# Distance to the site's neighbours and gap between filled and empty levels of zirconium-doped crystals

r2SCAN+D3(BJ) calculations in VASP 6.6.1 gave the distance to the site's neighbours and gap between filled and empty levels listed here for 10 zirconium-doped crystals.

| crystal | crystal structure | defect | mean distance to neighbours (Å) | gap between filled and empty levels (eV) |
|---|---|---|---|---|
| AgBiSCl2 | Cmcm | Zr-doped, cell of 30 atoms | 2.712 | 0.00 |
| TiSnSeS3 | P3m1 | Zr-doped, cell of 36 atoms | 2.612 | 0.20 |
| TiS3 | P2_1/m | Zr-doped, cell of 32 atoms | 2.614 | 0.62 |
| HfSeS | P-3m1 | Zr-doped, cell of 24 atoms | 2.573 | 0.62 |
| TiSn2S6 | P-3m1 | Zr-doped, cell of 36 atoms | 2.564 | 0.71 |
| Hf2Se3S | P3m1 | Zr-doped, cell of 24 atoms | 2.678 | 0.74 |
| Hf3SeS5 | P3m1 | Zr-doped, cell of 36 atoms | 2.612 | 0.89 |
| SnS2 | R-3m | Zr-doped, cell of 36 atoms | 2.583 | 1.03 |
| HfIN | R-3m | Zr-doped, cell of 24 atoms | 2.179 | 1.19 |
| HfSnS4 | P3m1 | Zr-doped, cell of 24 atoms | 2.562 | 1.45 |

Gap between filled and empty levels and distance to the site's neighbours mostly run opposite: a larger gap between filled and empty levels usually comes with a smaller distance to the site's neighbours. Zr-doped Hf2Se3S goes against this: its gap between filled and empty levels is larger than that of Zr-doped TiSnSeS3 (0.74 eV against 0.20 eV), yet its distance to the site's neighbours is larger (2.678 Å against 2.612 Å). A further exception: with 0.89 eV against 0.62 eV, Zr-doped Hf3SeS5 has a larger gap between filled and empty levels than Zr-doped HfSeS, yet a larger distance to the site's neighbours (2.612 Å against 2.573 Å). Zr-doped AgBiSCl2 has the largest distance to the site's neighbours in the table, 2.712 Å, and Zr-doped HfIN the smallest distance to the site's neighbours, 2.179 Å.